## Maximum zone-centre phonon frequency without LO shift, mean nearest-neighbour distance and minimum optical phonon frequency in a set of crystals of space group R-3m

This table reports calculated maximum zone-centre phonon frequency without LO shift, mean nearest-neighbour distance and minimum optical phonon frequency for 8 crystals of space group R-3m. The calculations were made with PET-OMAD-S+D3(BJ) in UPET.

```
crystal    max. phonon at Γ, no LO shift (cm⁻¹)  mean nearest-neighbour distance (Å)  min. optical phonon at Γ (cm⁻¹)
Sb2Te2Se                                    176                                 2.96                             53.3
Sb2TeSe2                                    186                                 2.85                             60.9
As2Te2Se                                    213                                 2.78                             60.8
BaHgCl2F2                                   331                                 2.38                           -111.4
Sc3In2N5                                    648                                 2.24                             98.1
ScInN2                                      591                                 2.24                            157.9
Sc6AlN7                                     692                                 2.18                            101.7
YScAl2N4                                    725                                 2.14                            114.2
```

Where one crystal has a higher maximum zone-centre phonon frequency without LO shift than another, its mean nearest-neighbour distance is in most cases smaller. Sb2Te2Se has the largest mean nearest-neighbour distance in the table, at 2.96 Å, while YScAl2N4 has the smallest, at 2.14 Å.

I list imaginary phonon frequencies in the table as negative numbers. Wherever one appears, the structure is not stable in this form.